For 7 crystals of space group Amm2, the lattice parameter b and longitudinal speed of sound were calculated with SevenNet-0+D3(BJ) in SevenNet. The results are given below. Mean atomic masses are taken from the chemical formulas, not from the calculations.

| crystal | b (Å) | longitudinal speed of sound (km/s) | mean atomic mass (u) |
|---|---|---|---|
| GaCuS2 | 7.52 | 4.580 | 49.35 |
| KScSn2O6 | 5.68 | 6.160 | 41.75 |
| Sr2ZrTiO6 | 5.78 | 6.156 | 41.03 |
| KLaTi2O6 | 5.53 | 6.839 | 36.97 |
| ScTaPb2O6 | 5.80 | 4.452 | 73.63 |
| KLaSn2O6 | 5.75 | 6.234 | 51.14 |
| Li8SiGeO8 | 7.65 | 7.346 | 15.79 |

In general, a higher longitudinal speed of sound goes with a lower mean atomic mass in this table. Compare KLaSn2O6 and Sr2ZrTiO6: the longitudinal speed of sound is 6.234 km/s for KLaSn2O6 and 6.156 km/s for Sr2ZrTiO6, so KLaSn2O6 has the higher longitudinal speed of sound. Its mean atomic mass is nevertheless higher, at 51.14 u against 41.03 u. The largest and smallest values of longitudinal speed of sound are found for Li8SiGeO8 (7.346 km/s) and ScTaPb2O6 (4.452 km/s) respectively.